Table of mean nearest-neighbour distance and band gap for crystals that contain magnesium

For 7 crystals that contain magnesium, the mean nearest-neighbour distance and band gap were calculated with PBEsol. The program used was VASP 6.6.1. The table below shows the results.

| crystal | structure | mean nearest-neighbour distance (Å) | band gap (eV) |
|---|---|---|---|
| KNa3Mg4Sb4 | I4mm | 3.0241 | 1.08 |
| MgGeTe3 | Pm | 2.8089 | 0.18 |
| Mg3Te2S | Immm | 2.7448 | 0.36 |
| Mg3MnO4 | Pm-3m | 2.1311 | 1.11 |
| Mg2ZnCuO4 | P-6m2 | 2.0143 | 0.00 |
| MgCo3O4 | P3m1 | 1.9288 | 0.00 |
| MgCo4O5 | I-4m2 | 1.9137 | 0.00 |

As a rule of thumb for this table, the larger the mean nearest-neighbour distance, the larger the band gap. Not every pair of crystals follows it. Compare MgGeTe3 and Mg3MnO4. MgGeTe3 has the larger mean nearest-neighbour distance, 2.8089 Å against 2.1311 Å. Its band gap, however, is smaller: 0.18 eV against 1.11 eV.